For 15 crystals with the zinc-blende structure, the lattice parameter a and longitudinal speed of sound were computed at the SevenNet-0 level with SevenNet. The values are given in the table.

| crystal | a (Å) | longitudinal speed of sound (km/s) |
|---|---|---|
| BP | 4.532 | 9.644 |
| NbC | 4.862 | 6.548 |
| SnC | 5.086 | 6.216 |
| InAs | 6.191 | 3.414 |
| HfN | 4.909 | 4.579 |
| ZnO | 4.631 | 5.707 |
| SiC | 4.378 | 10.718 |
| GeC | 4.601 | 7.144 |
| MgO | 4.619 | 7.943 |
| GaAs | 5.751 | 4.305 |
| MgTe | 6.511 | 3.742 |
| HgS | 6.011 | 2.809 |
| InSb | 6.635 | 3.190 |
| SiGe | 5.596 | 5.581 |
| InP | 5.957 | 4.668 |

A higher longitudinal speed of sound was, as a rule, accompanied by a smaller lattice parameter a. The comparison of MgTe with HgS ran counter to this: a longitudinal speed of sound of 3.742 km/s against 2.809 km/s came with a lattice parameter a of 6.511 Å against 6.011 Å, so the lattice parameter a of MgTe was larger.

A second deviation was observed for SiGe, whose longitudinal speed of sound of 5.581 km/s exceeded the 4.579 km/s of HfN, and whose lattice parameter a of 5.596 Å was nonetheless larger than that of HfN (4.909 Å). A close match in longitudinal speed of sound between HfN (4.579 km/s) and InP (4.668 km/s) was not reflected in the lattice parameter a, which was 4.909 Å and 5.957 Å, respectively. A mean longitudinal speed of sound of 7.657 km/s was found for the 4 crystals that contain carbon, and one of 5.053 km/s for the rest.